**Point defects in crystals that contain nitrogen and their calculated maximum shift of a host atom and defect formation energy**

Calculations with the unnamed plane-wave code at the PBEsol level supply the maximum shift of a host atom and defect formation energy of the 12 point defects in crystals that contain nitrogen assembled in the table.

| crystal | crystal structure | defect | max. shift of a host atom (Å) | defect formation energy (eV) |
|---|---|---|---|---|
| TiNbCN | C2/m | Ti-on-Nb antisite, cell of 32 atoms | 0.0 | -1.0 |
| Zr2CN | P4/mmm | C vacancy, cell of 31 atoms | 0.1 | 1.2 |
| Zr3CN | R-3 | C-on-N antisite, cell of 30 atoms | 0.0 | 2.2 |
| ZrHfTi4N6 | C2/m | N vacancy (next to 1 Hf, 3 Ti and 2 Zr), cell of 23 atoms | 0.1 | 3.0 |
| Zr8C3N5 | Cm | N vacancy (site 5 of 5), cell of 31 atoms | 0.1 | 3.3 |
| Zr5HfN6 | P2/m | N vacancy (site 2 of 4), cell of 23 atoms | 0.0 | 3.4 |
| Hf2AlN | P6_3/mmc | N vacancy, cell of 31 atoms | 0.0 | 4.7 |
| Y2ScInN4 | C2/m | In vacancy, cell of 31 atoms | 0.2 | 5.2 |
| HfTi4N4 | I4/m | Ti interstitial, cell of 37 atoms | 0.6 | 6.6 |
| Y6AlInN8 | C2/m | Y vacancy (site 3 of 3), cell of 31 atoms | 0.2 | 8.6 |
| Sn3N4 | P31c | Sn vacancy (site 1 of 2), cell of 27 atoms | 0.5 | 9.1 |
| Si3N4 | P6_3/m | Si vacancy, cell of 41 atoms | 0.2 | 12.0 |

The highest defect formation energy in the set belongs to the Si vacancy in Si3N4 (12.0 eV), and the lowest to the Ti-on-Nb antisite in TiNbCN (-1.0 eV). The data suggest that the defect formation energy is generally higher in crystals whose maximum shift of a host atom is larger. One pair that goes against it is the C vacancy in Zr2CN and the N vacancy in Zr5HfN6. Although the C vacancy in Zr2CN has the larger maximum shift of a host atom, 0.1 Å compared with 0.0 Å, its defect formation energy of 1.2 eV is lower than the 3.4 eV of the N vacancy in Zr5HfN6. For the 4 crystals that contain carbon, the mean defect formation energy comes to 1.4 eV, and for the remaining crystals to 6.6 eV.

Throughout, the defects are taken to be neutral, and their energies are referred to the pure elements with which atoms are exchanged.